The table below gives calculated in-plane Young's modulus and mean nearest-neighbour distance for 9 single layers that contain tellurium, obtained with PET-OMat-S as implemented in UPET.

\begin{tabular}{lrr}
\hline
crystal & in-plane Young's modulus (N/m) & mean nearest-neighbour distance (Å) \\
\hline
MnPTe3 & 34.95 & 2.529 \\
Mo2TeSe3 & 85.71 & 2.573 \\
BiSbTe3 & 45.22 & 3.077 \\
Ga5InTe2Se3S & 57.42 & 2.502 \\
GeBi2Te4 & 63.28 & 3.044 \\
BiSbTeSe2 & 45.86 & 2.927 \\
Ga4In2Te2Se3S & 53.96 & 2.513 \\
SnBiSbTe4 & 54.48 & 3.100 \\
SrBi2Te4 & 60.11 & 3.187 \\
\hline
\end{tabular}

Across these entries, in-plane Young's modulus does not follow mean nearest-neighbour distance in any obvious way. Mo2TeSe3 has the highest in-plane Young's modulus of all entries, at 85.71 N/m. At the other end is MnPTe3, with 34.95 N/m. Although their mean nearest-neighbour distance is almost identical, 2.529 Å for MnPTe3 and 2.502 Å for Ga5InTe2Se3S, the two differ markedly in in-plane Young's modulus: 34.95 N/m against 57.42 N/m.